Listed are 10 films that contain manganese with their work function and mean nearest-neighbour distance, as calculated with PBEsol in VASP.

```
crystal        crystal structure                     film  work function (eV)  mean nearest-neighbour distance (Å)
KMnFeAs2(110)               Cmme                    4.9 Å                3.74                                2.447
MnFeCo(100)                 Fmm2                    6.8 Å                4.07                                2.361
MnFeNi3(100)                   –   7 Å, Mn at the surface                4.28                                2.411
Mn2AlCo(110)               F-43m                    4.0 Å                4.29                                2.486
MnFeNiPd(110)               P4mm                    7.6 Å                4.54                                2.450
MnInNi2(110)             Heusler                    8.4 Å                4.56                                2.491
MnRh(110)              CsCl type                    8.5 Å                4.68                                2.527
MnCoNiPd(110)               Pmm2                    6.3 Å                4.86                                2.442
Mn3Ni2S5(001)                  –  12 Å, Ni at the surface                5.21                                2.274
MnO2(001)                 rutile                    7.1 Å                5.57                                1.795
```

Of the crystals listed, MnRh(110) has the largest mean nearest-neighbour distance (2.527 Å) and MnO2(001) the smallest mean nearest-neighbour distance (1.795 Å). The mean nearest-neighbour distance varies without clear regard to the work function.